Crystals that contain oxygen and their minimum direct gap, mean nearest-neighbour distance and formation energy

Below are 11 crystals that contain oxygen. The columns give their minimum direct gap, mean nearest-neighbour distance and formation energy. These values come from LDA calculations in GPAW 26.7.0. Mean atomic mass is taken from the formula. It is not part of the computed results.

\begin{tabular}{lrrrr}
\hline
crystal & minimum direct gap (eV) & mean atomic mass (u) & mean nearest-neighbour distance (Å) & formation energy (eV/atom) \\
\hline
Mg3ZnO4 (P4/mmm) & 3.9 & 25.3 & 2.0772 & -2.694 \\
SnSiO4 (F-43m) & 3.2 & 35.1 & 1.6576 & -2.209 \\
SiGeSn2O8 (Cmm2) & 1.8 & 38.8 & 1.8611 & -2.229 \\
BaZrO3 (cubic perovskite) & 3.3 & 55.3 & 2.2416 & -3.684 \\
CeO2 (rutile) & 2.3 & 57.4 & 2.2263 & -3.547 \\
Ba2HfTiO6 (Fm-3m) & 2.4 & 59.7 & 2.1533 & -3.596 \\
MoPbO4 (I4\_1/a) & 2.6 & 61.2 & 1.8851 & -2.124 \\
Ba2ZnWO6 (Fm-3m) & 3.2 & 62.0 & 2.1123 & -2.819 \\
Ba2ZrHfO6 (P4/mmm) & 3.4 & 64.0 & 2.2365 & -3.699 \\
BaHf2PbO6 (Amm2) & 3.9 & 79.8 & 2.1433 & -3.265 \\
HfPbO3 (R3m) & 3.0 & 86.7 & 2.0874 & -2.834 \\
\hline
\end{tabular}

The mean nearest-neighbour distance mostly falls as the formation energy grows. A few crystals may break this pattern. Compare BaZrO3 with Ba2ZrHfO6. The formation energy is higher for BaZrO3, at -3.684 eV/atom against -3.699 eV/atom. The mean nearest-neighbour distance of BaZrO3, 2.2416 Å, is nevertheless larger than that of Ba2ZrHfO6, 2.2365 Å. The 5 crystals that contain barium have a mean formation energy of -3.413 eV/atom. The remaining crystals average -2.606 eV/atom.